Transverse speed of sound, elastic constant C11 and density of crystals that contain yttrium

The table below lists the transverse speed of sound, elastic constant C11 and density of 11 crystals that contain yttrium, calculated with MACE-MPA-0 in MACE. The mean atomic mass is not a calculated result. It follows directly from the chemical formula.

| crystal | structure | transverse speed of sound (km/s) | C11 (GPa) | mean atomic mass (u) | density (g/cm³) |
|---|---|---|---|---|---|
| YNbSi2O8 | I-4m2 | 4.11 | 316.8 | 30.50 | 4.4 |
| Y2GaTlO6 | R3 | 2.68 | 231.0 | 54.79 | 6.7 |
| YInN2 | P4/mmm | 3.65 | 304.4 | 57.94 | 6.9 |
| BaYAg2O5 | P4/mmm | 2.08 | 225.8 | 58.00 | 6.4 |
| LuYS3 | R32 | 2.36 | 104.6 | 72.01 | 4.9 |
| Y2Te2O | P-6m2 | 1.08 | 61.0 | 89.80 | 5.4 |
| YRh | CsCl type | 2.24 | 165.3 | 95.91 | 7.8 |
| YPdSn | half-Heusler | 1.61 | 102.8 | 104.68 | 6.9 |
| Y2Mg3Bi4 | P-43m | 0.92 | 59.6 | 120.74 | 5.3 |
| Cs2YAuI6 | P4/mmm | 1.21 | 38.0 | 131.31 | 4.6 |
| YAuSn | half-Heusler | 2.06 | 126.5 | 134.86 | 8.7 |

Of all the crystals in the table, YNbSi2O8 has the highest elastic constant C11 (316.8 GPa) and Cs2YAuI6 has the lowest elastic constant C11 (38.0 GPa). In this set, a higher elastic constant C11 generally comes with a higher transverse speed of sound, although the relation is not strict. Compare BaYAg2O5 and LuYS3. The elastic constant C11 of BaYAg2O5 (225.8 GPa) is higher than that of LuYS3 (104.6 GPa), but the transverse speed of sound of BaYAg2O5 (2.08 km/s) is lower than that of LuYS3 (2.36 km/s).